**Hydrogen interstitials: defect formation energy, density of states near the Fermi level and maximum shift of a host atom**

Using PBEsol as implemented in GPAW 26.7.0, the defect formation energy, density of states near the Fermi level and maximum shift of a host atom were calculated for 15 hydrogen interstitials. The results are shown below.

```
crystal      crystal structure                            defect  defect formation energy (eV)  DOS within 0.4 eV of the Fermi level (states/eV per atom)  max. shift of a host atom (Å)
MoSiGe                    Pnma  H interstitial, cell of 25 atoms                         0.585                                                      0.128                            0.2
Ge                     diamond  H interstitial, cell of 33 atoms                         1.497                                                      0.131                            0.5
MoSi2                   I4/mmm  H interstitial, cell of 28 atoms                         1.201                                                      0.148                            0.2
W2Mo2Si5Ge3                 Pm  H interstitial, cell of 25 atoms                         1.075                                                      0.183                            0.2
WSiGe                     I4mm  H interstitial, cell of 28 atoms                         1.125                                                      0.192                            0.2
Zr2As3Se                  P4mm  H interstitial, cell of 25 atoms                         0.840                                                      0.251                            0.1
Ta2C                 CdI2 type  H interstitial, cell of 28 atoms                        −0.438                                                      0.271                            0.1
HfGe2                     Cmcm  H interstitial, cell of 31 atoms                         1.012                                                      0.311                            0.2
TaSiC2                     R3m  H interstitial, cell of 29 atoms                         0.094                                                      0.328                            0.3
HfTiSi2                 Pmc2_1  H interstitial, cell of 33 atoms                         0.021                                                      0.346                            0.1
Al3Ga2                    Immm  H interstitial, cell of 36 atoms                         0.504                                                      0.382                            0.2
TiAl3                   I4/mmm  H interstitial, cell of 37 atoms                        −0.004                                                      0.398                            0.1
Al                         hcp  H interstitial, cell of 37 atoms                         0.561                                                      0.404                            0.1
Ta2Si                   I4/mcm  H interstitial, cell of 25 atoms                        −0.097                                                      0.561                            0.0
Ti                         fcc  H interstitial, cell of 28 atoms                        −0.810                                                      1.569                            0.0
```

On the whole, the density of states near the Fermi level decreases as the defect formation energy increases. A case that runs against it is the H interstitial in Al, whose defect formation energy of 0.561 eV exceeds the −0.438 eV of the H interstitial in Ta2C, while its density of states near the Fermi level of 0.404 states/eV per atom is higher than the value for the H interstitial in Ta2C, 0.271 states/eV per atom.

We consider neutral defects only, with energies given for atoms exchanged with the pure elements.